## Calculated lattice parameter a, density and formation energy of crystals of space group I-42m

The lattice parameter a, density and formation energy of 7 crystals of space group I-42m were computed with SG4 in VASP. The table collects the results. The mean atomic mass follows directly from the formula and was not calculated.

```
crystal      a (Å)  mean atomic mass (u)  density (g/cm³)  formation energy (eV/atom)
GaAgHg2Te4  6.3829                   136              7.0                       -0.15
In4GeBi2Te  6.5250                   135              6.4                        0.04
In4GeSb2Te  6.4325                   113              5.6                       -0.03
Ag2HgSnSe4  6.0064                   106              6.5                       -0.19
Zn2GaAgTe4  6.1651                   102              5.9                       -0.27
Cu2HgSnSe4  5.8231                    95              6.6                       -0.24
Cu2ZnSnSe4  5.6591                    78              5.7                       -0.34
```

The largest lattice parameter a in the table is that of In4GeBi2Te, 6.5250 Å. The smallest is that of Cu2ZnSnSe4, 5.6591 Å. Crystals with a higher formation energy mostly have a larger lattice parameter a as well. An exception is Ag2HgSnSe4. Its formation energy is higher than that of Zn2GaAgTe4 (-0.19 eV/atom against -0.27 eV/atom), but its lattice parameter a is smaller: 6.0064 Å against 6.1651 Å. The 3 crystals that contain selenium have a mean lattice parameter a of 5.8295 Å. The others have a mean of 6.3764 Å.